For 9 crystals of two elements, the minimum direct gaps were calculated with PBE+D2 in Quantum ESPRESSO 7.5, and the results are collected in the following table. Prior to these calculations, the structures had been relaxed with r2SCAN. No calculation enters the mean atomic mass, which is fixed by the formula of each crystal.

```
crystal	mean atomic mass (u)	minimum direct gap (eV)
SiGe (zinc blende)	50.36	1.566
InF3 (R-3c)	42.95	4.297
ZrO2 (P4_2/nmc)	41.07	4.156
Nb2O5 (Pbam)	37.97	2.659
Nb2O5 (Pmmn)	37.97	3.006
Nb2O5 (I4/mmm)	37.97	1.079
Nb2O5 (P2/m)	37.97	2.501
FeF2 (rutile)	31.28	0.496
ScF3 (R-3c)	25.49	6.251
```

The minimum direct gap ranges from 0.496 eV for FeF2 to 6.251 eV for ScF3. Within this set of crystals, the minimum direct gap shows no evident dependence on the mean atomic mass.